For 9 crystals that contain manganese, the table shows maximum atomic spin moments. These are results of PBEsol+U calculations run in Quantum ESPRESSO 7.5. The structures had been relaxed beforehand with PBEsol. Mean atomic mass is taken from the formula rather than calculated.

\begin{tabular}{lrr}
\hline
crystal & max. spin moment of an atom (μB) & mean atomic mass (u) \\
\hline
BaMnO3 (P6\_3mc) & 2.71 & 48.1 \\
CsNaMnF6 (F-43m) & 2.52 & 36.1 \\
Rb2MnTe2 (Ibam) & 4.47 & 96.2 \\
NaLiMn3O6 (C2) & 3.28 & 26.4 \\
VMnPb3O8 (R3m) & 1.64 & 65.8 \\
CsRbMnF6 (F-43m) & 2.52 & 43.0 \\
CsKMnF6 (F-43m) & 2.52 & 37.9 \\
Li2MnSiO4 (I-42m) & 3.98 & 20.1 \\
CsLiMn3O6 (C2) & 3.24 & 36.4 \\
\hline
\end{tabular}

The mean atomic mass and the maximum atomic spin moment show no obvious connection here. The 3 crystals that contain lithium have a mean maximum atomic spin moment of 3.50 μB. The others average 2.73 μB.